Using CP2K with PBE, we computed the ionisation energy, band gap, electron affinity and mean nearest-neighbour distance of 7 films that contain fluorine, and the table reports the results.

| crystal | crystal structure | film | ionisation energy (eV) | band gap (eV) | electron affinity (eV) | mean nearest-neighbour distance (Å) |
|---|---|---|---|---|---|---|
| BaSrF4(11-20) | R-3m | 4.3 Å | 6.813 | 5.8 | 1.04 | 2.466 |
| CaF2(010) | – | 7 Å, F at the surface | 7.949 | 6.7 | 1.22 | 2.271 |
| K3Ca3C3S2O7F3(11-20) | – | 8 Å, S at the surface | 5.240 | 3.3 | 1.95 | 1.810 |
| K3Ca3Se2C3O7F3(11-20) | – | 8 Å, Se at the surface | 4.757 | 2.7 | 2.09 | 1.824 |
| Ca2ClF3(010) | – | 7 Å, Cl at the surface | 8.027 | 5.7 | 2.31 | 2.340 |
| KAlBrF3(100) | – | 7 Å, Br at the surface | 7.111 | 4.5 | 2.57 | 2.000 |
| KAlF4(100) | – | 7 Å, F at the surface | 8.985 | 6.4 | 2.62 | 1.866 |

Among these crystals, CaF2(010) has the largest band gap, 6.7 eV, and K3Ca3Se2C3O7F3(11-20) the smallest, 2.7 eV. Crystals with a larger band gap tend to have a higher ionisation energy as well, although the trend is not strict. Compared with Ca2ClF3(010), BaSrF4(11-20) has a larger band gap (5.8 eV versus 5.7 eV) but an ionisation energy that is lower (6.813 eV versus 8.027 eV), contrary to the general tendency. Averaged over the 4 crystals that contain potassium, the band gap is 4.2 eV. For the remaining crystals, the average is 6.1 eV.